## Maximum gap near the Fermi level and substitution energy for a set of zinc-doped crystals

The table lists maximum gap near the Fermi level and substitution energy for 8 zinc-doped crystals. All values were calculated with r2SCAN+D3(BJ)-ATM in the unnamed code.

\begin{tabular}{lrrrr}
\hline
crystal & crystal structure & defect & max. gap near the Fermi level (eV) & substitution energy (eV) \\
\hline
Li2CdGeSe4 & I-42m & Zn-doped, cell of 40 atoms & 1.9 & -0.011 \\
InCuTe2 & I-42d & Zn-doped, cell of 32 atoms & 0.4 & 0.290 \\
GaAgSe2 & I-42d & Zn-doped, cell of 40 atoms & 0.9 & 0.700 \\
In6AsP5 & C222 & Zn-doped, cell of 24 atoms & 1.0 & 0.843 \\
LiNb3O8 & Cmcm & Zn-doped, cell of 48 atoms & 3.1 & 2.485 \\
LiCl & rock salt & Zn-doped, cell of 54 atoms & 4.1 & 4.216 \\
Al4Bi2O9 & Pbam & Zn-doped, cell of 30 atoms & 3.1 & 6.420 \\
SiO2 & P4\_2/mnm & Zn-doped, cell of 24 atoms & 6.3 & 8.317 \\
\hline
\end{tabular}

Of all entries, Zn-doped SiO2 has the highest substitution energy (8.317 eV). Zn-doped Li2CdGeSe4 has the lowest (−0.011 eV). Sorting by the maximum gap near the Fermi level roughly sorts the crystals by the substitution energy as well, in the same direction. One exception involves Zn-doped Li2CdGeSe4 and Zn-doped GaAgSe2. Of the two, Zn-doped Li2CdGeSe4 has the larger maximum gap near the Fermi level, 1.9 eV to 0.9 eV. Its substitution energy, at −0.011 eV, is lower than the 0.700 eV of Zn-doped GaAgSe2.

Defects here are neutral. Atoms added or removed are exchanged with the pure elements.